**Crystals of space group R-3m that contain selenium: mean nearest-neighbour distance and formation energy**

Using optB88-vdW in CP2K, I worked out the mean nearest-neighbour distance and formation energy for 11 crystals of space group R-3m that contain selenium, and these calculated values make up the table below. Unlike the other columns, the mean atomic mass comes straight from the formula rather than from the calculations.

```
crystal   mean nearest-neighbour distance (Å)  formation energy (eV/atom)  mean atomic mass (u)
As2Te2Se                                2.865                     -0.0919                  96.8
Sb4Te5Se                                3.079                     -0.1530                 120.4
Bi4Te5Se                                3.142                     -0.2607                 155.3
Bi2Te2Se                                3.118                     -0.3383                 150.4
SnPbSe2                                 3.093                     -0.5508                 121.0
Pb2SeS                                  3.063                     -0.6859                 131.4
Sc4Te5Se                                2.866                     -1.3667                  89.7
Sc2TeSe                                 2.779                     -1.4660                  74.1
Sc2Te2Se                                2.840                     -1.5015                  84.8
LaTlSe2                                 3.124                     -1.5021                 125.3
Y2TeSe                                  2.923                     -1.6432                  96.1
```

The mean nearest-neighbour distance is largest for Bi4Te5Se, at 3.142 Å, and smallest for Sc2TeSe, at 2.779 Å. On the whole, crystals with a higher mean atomic mass also have a larger mean nearest-neighbour distance, although the pattern is not perfect. One exception concerns Pb2SeS and SnPbSe2. The mean atomic mass is higher for Pb2SeS (131.4 u) than for SnPbSe2 (121.0 u), while the mean nearest-neighbour distance of Pb2SeS, at 3.063 Å, is smaller than that of SnPbSe2, at 3.093 Å.